## Maximum shift of a host atom, outward shift of the neighbours and defect formation energy for point defects in crystals that contain germanium

The table lists the maximum shift of a host atom, outward shift of the neighbours and defect formation energy of 8 point defects in crystals that contain germanium, calculated with PBEsol in GPAW.

| crystal | crystal structure | defect | max. shift of a host atom (Å) | mean outward shift of neighbours (Å) | defect formation energy (eV) |
|---|---|---|---|---|---|
| Ge3C | P3m1 | C vacancy (site 1 of 2), cell of 31 atoms | 0.56 | −0.167 | −0.5 |
| Ge3TeSeS | P3m1 | S-on-Te antisite, cell of 24 atoms | 0.19 | −0.098 | −0.3 |
| Si3GeC2 | P3m1 | Ge vacancy, cell of 23 atoms | 2.19 | −0.100 | −1.0 |
| GeTe | R3m | Ge-on-Te antisite, +1.6% biaxial strain in the (0001) plane, cell of 32 atoms | 0.29 | −0.212 | 1.4 |
| Si5Ge3 | Pmm2 | Si-on-Ge antisite (site 2 of 3), cell of 32 atoms | 0.04 | −0.037 | 0.0 |
| SiGe7Sn4 | P3m1 | Sn vacancy (site 2 of 4), cell of 35 atoms | 0.66 | −0.644 | 1.7 |
| Ba2SiGe | Amm2 | Ge-on-Si antisite, cell of 28 atoms | 0.04 | 0.035 | −0.3 |
| SiGe11 | P3m1 | Si-on-Ge antisite (site 7 of 11), cell of 36 atoms | 0.04 | −0.040 | −0.1 |

At the two ends of the outward shift of the neighbours range are the Ge-on-Si antisite in Ba2SiGe, with 0.035 Å, and the Sn vacancy in SiGe7Sn4, with −0.644 Å. Sorting by maximum shift of a host atom roughly reverses the order by outward shift of the neighbours: a larger maximum shift of a host atom mostly goes with a smaller outward shift of the neighbours. The tendency does not hold for the Ge vacancy in Si3GeC2 and the Ge-on-Te antisite in GeTe. With a maximum shift of a host atom of 2.19 Å against 0.29 Å, the Ge vacancy in Si3GeC2 still has an outward shift of the neighbours of −0.100 Å, which is larger than the −0.212 Å of the Ge-on-Te antisite in GeTe. All defects are treated as neutral. Defect energies refer to exchange of atoms with the pure elements.